Here we compare gap between filled and empty levels and defect formation energy for 10 aluminium vacancies in crystals that contain oxygen. The values come from calculations with r2SCAN, run in the unnamed plane-wave code.

| crystal | crystal structure | defect | gap between filled and empty levels (eV) | defect formation energy (eV) |
|---|---|---|---|---|
| TaNbAl2O8 | Cm | Al vacancy (site 1 of 2), cell of 35 atoms | 0.57 | 13.67 |
| AlGa3O6 | R3 | Al vacancy, cell of 39 atoms | 0.20 | 12.99 |
| Al3GaO6 | R3 | Al vacancy (site 3 of 3), cell of 39 atoms | 0.19 | 12.83 |
| Na7Al3O8 | P-1 | Al vacancy (site 3 of 3), cell of 35 atoms | 0.22 | 12.18 |
| ScAl2InO6 | R3 | Al vacancy (site 2 of 2), cell of 39 atoms | 0.46 | 12.99 |
| Al3InO6 | R3 | Al vacancy (site 1 of 3), cell of 39 atoms | 0.23 | 12.39 |
| YAlO3 | R32 | Al vacancy, cell of 39 atoms | 0.07 | 9.92 |
| Al2O3 | R-3 | Al vacancy (site 1 of 3), cell of 69 atoms | 0.00 | 5.15 |
| ZnAlInO4 | R3m | Al vacancy, cell of 48 atoms | 0.00 | 11.70 |
| MnAl2O4 | spinel | Al vacancy, cell of 27 atoms | 0.00 | 8.12 |

The Al vacancy in TaNbAl2O8 has the highest defect formation energy in the table, at 13.67 eV. The Al vacancy in Al2O3 has the lowest defect formation energy, at 5.15 eV. Crystals with a higher defect formation energy mostly have a larger gap between filled and empty levels as well. The trend is not strict. The Al vacancy in AlGa3O6 goes against this. Its defect formation energy is higher than that of the Al vacancy in Al3InO6, 12.99 eV against 12.39 eV. Yet its gap between filled and empty levels is smaller: 0.20 eV against 0.23 eV. This is not the only exception. The Al vacancy in Al3GaO6 has a higher defect formation energy than the Al vacancy in Na7Al3O8, at 12.83 eV against 12.18 eV. But the gap between filled and empty levels of the Al vacancy in Al3GaO6 is smaller than that of the Al vacancy in Na7Al3O8: 0.19 eV compared with 0.22 eV. Neutral defects are considered. Atoms are exchanged with the pure elements when the energies are computed.